### The band gaps of crystals that contain oxygen

The table below gives the band gaps of 7 crystals that contain oxygen, calculated with PBEsol in GPAW 26.7.0. Before these calculations, the structures had been relaxed with r2SCAN, which is not the method used for the values here. Do not confuse the mean atomic mass with the calculated values. It is taken from the formula.

```
crystal,band gap (eV),mean atomic mass (u)
BeO (P4_2/mnm),7.202,12.51
CaHClO (P6_3mc),5.240,23.13
SnSe2O6 (Pa-3),2.693,41.41
ZnGa2In2CuO8 (Pm),0.000,44.71
Cu2O (Fd-3m),1.061,47.70
BiSbO4 (Cmmm),0.873,65.79
BaPb3O4 (I4mm),1.884,102.87
```

In most cases, going to a crystal with a larger band gap brings a lower mean atomic mass. A counterexample is BaPb3O4, which has a larger band gap than ZnGa2In2CuO8 (1.884 eV against 0.000 eV) and still a mean atomic mass that is higher (102.87 u against 44.71 u). The band gap runs from 0.000 eV for ZnGa2In2CuO8 up to 7.202 eV for BeO.